Here are 8 crystals that contain magnesium together with their formation energy, minimum direct gap and effective electron mass. These values are calculated, not measured: the method is PBE, and the program is GPAW 26.7.0.

```
crystal	structure	formation energy (eV/atom)	minimum direct gap (eV)	electron mass (mₑ)
Mg3CdHg2Te6	Pm	-0.58	0.5	0.06
CaMg2BiP	P3m1	-0.71	0.6	0.12
MgCd2HgTe4	Cm	-0.50	0.6	0.06
MgZrAl2O6	R32	-2.92	3.7	0.66
Na3YMgSe4	P-43m	-1.13	2.3	0.48
Mg5Zn2O7	C2/m	-2.29	2.8	0.30
Mg4ScNbO8	I-4	-2.73	3.6	0.66
Mg4SiSnO8	F-43m	-2.44	3.1	0.33
```

Reading down the formation energy column, MgCd2HgTe4 has the highest value at -0.50 eV/atom, and MgZrAl2O6 has the lowest at -2.92 eV/atom. In most rows, the minimum direct gap is smaller when the formation energy is higher. This is a tendency rather than a strict rule. An exception appears with MgCd2HgTe4 and Mg3CdHg2Te6. Although MgCd2HgTe4 has the higher formation energy (-0.50 eV/atom against -0.58 eV/atom), its minimum direct gap of 0.6 eV is larger than the 0.5 eV of Mg3CdHg2Te6. Among the crystals, 4 contain oxygen. Their formation energy averages -2.59 eV/atom, and that of the other crystals averages -0.73 eV/atom.